The table below lists 7 films with (0001) faces with their electron affinity, ionisation energy and band gap, all of them calculated with HSE06@PBE in GPAW 26.7.0. The starting point is a set of structures relaxed with LDA, a different method from the one behind these results.

\begin{tabular}{lrrrrr}
\hline
crystal & crystal structure & film & electron affinity (eV) & ionisation energy (eV) & band gap (eV) \\
\hline
Ag3AuS2(0001) & R32 & 11.0 Å & 4.54 & 6.33 & 1.79 \\
GeO2(0001) & P3\_121 & 9.4 Å & 4.59 & 9.48 & 4.90 \\
SiSn(0001) & R-3m & 13.7 Å, H-capped & 3.64 & 4.83 & 1.19 \\
Al2O3(0001) & R-3c & 12.9 Å & 1.26 & 7.71 & 6.45 \\
Si3N4(0001) & P6\_3/m & 4.3 Å & 4.03 & 6.69 & 2.67 \\
GaInO3(0001) & R-3 & 18.6 Å & 3.89 & 7.36 & 3.47 \\
In2O3(0001) & R-3c & 4.8 Å & 3.90 & 6.65 & 2.75 \\
\hline
\end{tabular}

As far as this table goes, the electron affinity and the ionisation energy have no clear connection.